Computed formation energy and mean nearest-neighbour distance for crystals of four elements

The formation energy and mean nearest-neighbour distance of 9 crystals of four elements were calculated with r2SCAN in GPAW 26.7.0, and the results are collected in the following table. The mean atomic mass is not a result of the calculations but follows directly from the chemical formula.

```
crystal             mean atomic mass (u)  formation energy (eV/atom)  mean nearest-neighbour distance (Å)
TaCoIrRu (Pmmm)                   133.29                     -0.3500                                2.678
CdCu2PbTe4 (I-42m)                119.64                     -0.2463                                2.656
Ta4SnPbC4 (P3m1)                  109.78                      0.0608                                2.171
TiCu4GeSe6 (Cm)                    70.71                     -0.4882                                2.391
AlCuTeS (P-4)                      62.55                     -0.6559                                2.409
ZrHfTi2Si4 (Pmmm)                  59.72                     -0.4883                                2.634
Ba2TiSnO6 (Fm-3m)                  53.72                     -2.9164                                2.176
Li2Ga2TeS3 (C2)                    47.14                     -1.0657                                2.373
TiVCN (R3m)                        31.21                     -1.1861                                2.087
```

Formation energy and mean atomic mass are positively correlated in this set: crystals whose formation energy is higher mostly have a higher mean atomic mass. The trend does not hold for Ta4SnPbC4 and TaCoIrRu. Although the formation energy of Ta4SnPbC4, 0.0608 eV/atom, is higher than that of TaCoIrRu, -0.3500 eV/atom, the mean atomic mass of Ta4SnPbC4 (109.78 u) is lower than that of TaCoIrRu (133.29 u).